**Table of calculated density and mean nearest-neighbour distance for crystals that contain niobium**

For 14 crystals that contain niobium, the density and mean nearest-neighbour distance were calculated with r2SCAN. The calculations were performed with the unnamed plane-wave code, and the results are collected in the table.

```
crystal        structure  density (g/cm³)  mean nearest-neighbour distance (Å)
HfTi2NbPb4O12       Amm2            8.638                               2.0322
ZrNbC2              R-3m            7.155                               2.2769
NbWSi2              Immm            9.224                               2.5450
Zr2Nb4C3            C2/m            7.252                               2.2103
Ta2NbVO10             Pm            5.883                               1.8257
HfNbN2              Ama2           11.172                               2.2275
Ta5Nb3C2N2            Pm           12.483                               2.1735
NbMo3C2N2           P3m1            8.612                               2.1688
TaNb2P3            P-6m2            7.981                               2.5393
Nb6Si2CO3             C2            7.163                               2.2821
TaNbO5              I4mm            4.462                               1.9045
ScNbB4            P6/mmm            5.267                               2.0172
TaNbN2                Pc           11.581                               2.2113
NbAgS3               R-3            4.744                               2.3864
```

The highest density in the table is found for Ta5Nb3C2N2, at 12.483 g/cm³, and the lowest for TaNbO5, at 4.462 g/cm³. Within this set, the densities and mean nearest-neighbour distances show no evident correlation. The mean density amounts to 10.962 g/cm³ for the 4 crystals that contain nitrogen and to 6.777 g/cm³ for all other crystals in the table.